### Data set: change in volume per atom and distance to the site's neighbours of point defects in crystals that contain silicon

This data set lists the change in volume per atom and distance to the site's neighbours of 9 point defects in crystals that contain silicon. All values were calculated with PBE in CP2K 2026.2.

```
crystal   crystal structure                                              defect  change in volume (%)  mean distance to neighbours (Å)
Si3Pb                   R3m                                            16.7% As                 3.400                           2.6853
V3Si                  Pm-3n                                              25% Zn                 1.314                           2.6927
SrAl2Si2              P-3m1                          Ga-doped, cell of 30 atoms                 0.629                           2.5916
Si2Ge                    Cm                          As-doped, cell of 24 atoms                 0.617                           2.4935
Si3C                   C2/m                                             12.5% B                 0.160                           1.6931
SiGe2                  P3m1  6.25% As, +4.5% biaxial strain in the (0001) plane                -0.076                           2.5484
Si3Ge5                   Cm                           P-doped, cell of 32 atoms                -0.366                           2.4221
SiGe2Sn                P3m1                                             16.7% P                -0.680                           2.5241
Si                  diamond                                             6.25% P                -1.331                           2.3763
```

Sorting the table by change in volume per atom shows that the distance to the site's neighbours is mostly larger where the change in volume per atom is larger, though not in every case. Si3C with 12.5% B and SiGe2Sn with 16.7% P go against this tendency. The change in volume per atom of Si3C with 12.5% B is larger (0.160 % compared with -0.680 %), but its distance to the site's neighbours, at 1.6931 Å, is smaller than the 2.5241 Å of SiGe2Sn with 16.7% P. Likewise, As-doped Si2Ge has a larger change in volume per atom than SiGe2 with 6.25% As (0.617 % versus -0.076 %), whilst its distance to the site's neighbours is smaller (2.4935 Å versus 2.5484 Å). At 3.400 %, the change in volume per atom of Si3Pb with 16.7% As is the largest in the table, whereas that of Si with 6.25% P, at -1.331 %, is the smallest.